The table lists the gap between filled and empty levels and maximum atomic spin moment of 11 point defects in crystals that contain vanadium, calculated with LDA in CP2K 2026.2. All structures had been relaxed with PBEsol prior to these calculations.

| crystal | crystal structure | defect | gap between filled and empty levels (eV) | max. spin moment of an atom (μB) |
|---|---|---|---|---|
| VGaC2 | R3m | V-on-Ga antisite, cell of 28 atoms | 0.000 | 0.000 |
| K2V2MnO7 | P-42_1m | Zr-doped, cell of 24 atoms | 0.090 | 4.394 |
| Mg2VGaP4 | I-4 | Ga-on-V antisite, cell of 32 atoms | 0.000 | 0.000 |
| V3Ga3N8 | Pm | C-doped, cell of 28 atoms | 0.062 | 0.584 |
| VTl3Se4 | I-43m | 6.25% As | 0.000 | 0.347 |
| V2MnO6 | C2/m | O interstitial, cell of 28 atoms | 0.537 | 4.423 |
| V2Mn2O7 | C2/m | P-doped, cell of 33 atoms | 0.127 | 4.486 |
| MgV2O6 | C2/m | O vacancy (2-fold site), cell of 26 atoms | 0.229 | 1.791 |
| V2O5 | Pmmn | V vacancy, cell of 27 atoms | 0.242 | 0.583 |
| V3Al3N8 | Pm | N vacancy (site 8 of 8), cell of 27 atoms | 0.000 | 0.501 |
| VTlO3 | Pbcm | H-doped, cell of 40 atoms | 0.429 | 0.907 |

For the subset of 3 crystals that contain manganese, the mean maximum atomic spin moment is 4.434 μB. For the remaining crystals it is 0.589 μB. In most cases the maximum atomic spin moment is larger where the gap between filled and empty levels is larger. For the V vacancy in V2O5 and Zr-doped K2V2MnO7 the trend does not hold: the V vacancy in V2O5 has the larger gap between filled and empty levels (0.242 eV, 0.090 eV for Zr-doped K2V2MnO7), and its maximum atomic spin moment of 0.583 μB is smaller than the 4.394 μB of Zr-doped K2V2MnO7.